We calculated the maximum zone-centre phonon frequency without LO shift and Debye temperature of 8 crystals that contain aluminium with PET-OMat-S. The calculations were run in UPET 0.3.1. The results are in the table.

```
crystal,"max. phonon at Γ, no LO shift (cm⁻¹)",elastic Debye temperature (K)
Mn2AlBi (Pmn2_1),302.8,221
AlNiPdBi (Pmn2_1),278.4,226
AlPtIr (P3m1),403.4,331
AlNi6Au (P4/mmm),327.9,387
Al2NiCu (R3m),371.3,402
Ti3Al3Ru2 (Pmm2),363.4,406
Al2NiRu (P4/mmm),379.0,530
ScAlIn2N4 (R3m),628.6,590
```

There is a trend in the table. Crystals with a higher maximum zone-centre phonon frequency without LO shift tend to have a higher Debye temperature. Compare AlPtIr with Ti3Al3Ru2. The maximum zone-centre phonon frequency without LO shift is higher for AlPtIr (403.4 cm⁻¹) than for Ti3Al3Ru2 (363.4 cm⁻¹). But the Debye temperature of AlPtIr (331 K) is lower than that of Ti3Al3Ru2 (406 K). In the table, the maximum zone-centre phonon frequency without LO shift ranges from 278.4 cm⁻¹ for AlNiPdBi to 628.6 cm⁻¹ for ScAlIn2N4. So ScAlIn2N4 has the highest maximum zone-centre phonon frequency without LO shift and AlNiPdBi the lowest maximum zone-centre phonon frequency without LO shift.